## The band gap and effective electron mass of crystals that contain oxygen

Calculations with PBE+D3, carried out in GPAW 26.7.0, give the band gap and effective electron mass of the 15 crystals that contain oxygen listed below. Relaxed structures were taken from a prior step with PBE. The mean atomic mass follows from the chemical formula alone and is not a result of the calculations.

```json
[
  {"crystal": "CsLuS2O8", "structure": "C2/m", "band gap (eV)": 5.6, "electron mass (mₑ)": 0.56, "mean atomic mass (u)": 41.67},
  {"crystal": "LiH2ClO", "structure": "Cmcm", "band gap (eV)": 5.4, "electron mass (mₑ)": 0.47, "mean atomic mass (u)": 12.08},
  {"crystal": "SiO2", "structure": "Pbcn", "band gap (eV)": 5.1, "electron mass (mₑ)": 0.38, "mean atomic mass (u)": 20.03},
  {"crystal": "BaSnP2O8", "structure": "C2/m", "band gap (eV)": 3.7, "electron mass (mₑ)": 0.69, "mean atomic mass (u)": 37.16},
  {"crystal": "Si4GeSnO12", "structure": "C2", "band gap (eV)": 3.7, "electron mass (mₑ)": 0.66, "mean atomic mass (u)": 27.54},
  {"crystal": "Ge2SnO6", "structure": "C222", "band gap (eV)": 2.4, "electron mass (mₑ)": 0.38, "mean atomic mass (u)": 40.00},
  {"crystal": "AlGa2InO6", "structure": "R3", "band gap (eV)": 2.4, "electron mass (mₑ)": 0.23, "mean atomic mass (u)": 37.72},
  {"crystal": "MgZnGe2O6", "structure": "C2/c", "band gap (eV)": 2.3, "electron mass (mₑ)": 0.30, "mean atomic mass (u)": 33.09},
  {"crystal": "SnC2O6", "structure": "C222", "band gap (eV)": 2.1, "electron mass (mₑ)": 0.62, "mean atomic mass (u)": 26.53},
  {"crystal": "GeO2", "structure": "Pbcn", "band gap (eV)": 1.3, "electron mass (mₑ)": 0.18, "mean atomic mass (u)": 34.88},
  {"crystal": "MgZn3O4", "structure": "Pm", "band gap (eV)": 1.3, "electron mass (mₑ)": 0.21, "mean atomic mass (u)": 35.56},
  {"crystal": "Mg2Zn3CdO6", "structure": "P3m1", "band gap (eV)": 1.2, "electron mass (mₑ)": 0.22, "mean atomic mass (u)": 37.76},
  {"crystal": "AlIn3O6", "structure": "Cm", "band gap (eV)": 1.0, "electron mass (mₑ)": 0.18, "mean atomic mass (u)": 46.74},
  {"crystal": "SnO2", "structure": "Pbcn", "band gap (eV)": 0.8, "electron mass (mₑ)": 0.14, "mean atomic mass (u)": 50.24},
  {"crystal": "ZnGa4CdO8", "structure": "C2/m", "band gap (eV)": 0.7, "electron mass (mₑ)": 0.18, "mean atomic mass (u)": 41.76}
]
```

Of all the entries, CsLuS2O8 reaches the largest band gap and ZnGa4CdO8 the smallest band gap, at 5.6 eV and 0.7 eV respectively. Where the effective electron mass is larger, the band gap is mostly larger too. Compared with SiO2, SnC2O6 has the larger effective electron mass (0.62 mₑ against 0.38 mₑ). Even so, its band gap is smaller: 2.1 eV against 5.1 eV. Another counterexample is provided by BaSnP2O8 and CsLuS2O8. With 0.69 mₑ, BaSnP2O8 has a larger effective electron mass than CsLuS2O8, which has 0.56 mₑ, but the band gap of BaSnP2O8, 3.7 eV, is smaller than that of CsLuS2O8, 5.6 eV. The band gap decreases steadily through SiO2 5.1 eV, GeO2 1.3 eV, SnO2 0.8 eV, where a single element descends its group.

These calculations leave open whether each crystal can be made. Several may exist only on paper.